We look at 10 crystals of space group P3m1. The table gives their density of states near the Fermi level, formation energy and band gap. The values were calculated in ABINIT 10.8.3 with LDA. The mean atomic mass was worked out from the formula. It is not a result of the calculations.

```
crystal    DOS within 0.2 eV of the Fermi level (states/eV per atom)  mean atomic mass (u)  formation energy (eV/atom)  band gap (eV)
InAuSb2                                                        0.522                138.83                      0.1137           0.00
LiBTe2                                                         0.336                 68.24                      0.0385           0.00
TaNbN2                                                         0.250                 75.47                     -1.1347           0.00
Ge2Pb3C                                                        0.224                129.81                      0.8266           0.00
Si3Ge2C                                                        0.138                 40.25                      0.3141           0.00
Si5C                                                           0.133                 25.41                      0.2652           0.00
GaInSbAs                                                       0.119                 95.31                     -0.0803           0.00
Ge2Sn3C                                                        0.116                 85.57                      0.5038           0.00
Ga2InAs2N                                                      0.114                 69.69                     -0.0541           0.00
GaInAsN                                                        0.107                 68.37                     -0.2038           0.00
```

The formation energy ranges from -1.1347 eV/atom for TaNbN2 to 0.8266 eV/atom for Ge2Pb3C. Compare the formation energy with the density of states near the Fermi level. No clear pattern appears. Split the table in two. The 3 crystals that contain nitrogen have a mean formation energy of -0.4642 eV/atom. The rest have 0.2831 eV/atom.

The band gaps here come from LDA. These are usually smaller than measured band gaps. The calculations say nothing about whether each crystal can actually be made. Some of them exist only on paper.